# Computed data for crystals with the wurtzite structure: density and lattice parameter a

The table lists the calculated density and lattice parameter a of 12 crystals with the wurtzite structure, obtained with CHGNet 0.3.0 in the chgnet package. Unlike the other columns, the mean atomic mass follows directly from the formula.

| crystal | mean atomic mass (u) | density (g/cm³) | a (Å) |
|---|---|---|---|
| InP | 73 | 4.583 | 4.2051 |
| MnN | 34 | 5.771 | 2.9955 |
| SnS | 75 | 4.100 | 4.9440 |
| InAs | 95 | 5.299 | 4.3533 |
| InSb | 118 | 5.365 | 4.6518 |
| BN | 12 | 3.454 | 2.5563 |
| GeTe | 100 | 4.968 | 5.0146 |
| MgSe | 52 | 3.148 | 4.2366 |
| SiC | 20 | 3.167 | 3.0949 |
| AlN | 20 | 3.203 | 3.1299 |
| InN | 64 | 6.646 | 3.5806 |
| CdS | 72 | 4.573 | 4.1846 |

Among these crystals, GeTe has the largest lattice parameter a, at 5.0146 Å, and BN the smallest lattice parameter a, at 2.5563 Å. In general, the lattice parameter a is larger for crystals whose mean atomic mass is higher. Against this tendency, CdS has a higher mean atomic mass than MgSe (72 u and 52 u) and still a smaller lattice parameter a (4.1846 Å and 4.2366 Å). The lattice parameter a grows at each step along InN 3.5806 Å, InP 4.2051 Å, InAs 4.3533 Å, InSb 4.6518 Å, in which one element moves down its group. The 4 crystals that contain nitrogen have a mean lattice parameter a of 3.0656 Å, the others one of 4.3356 Å.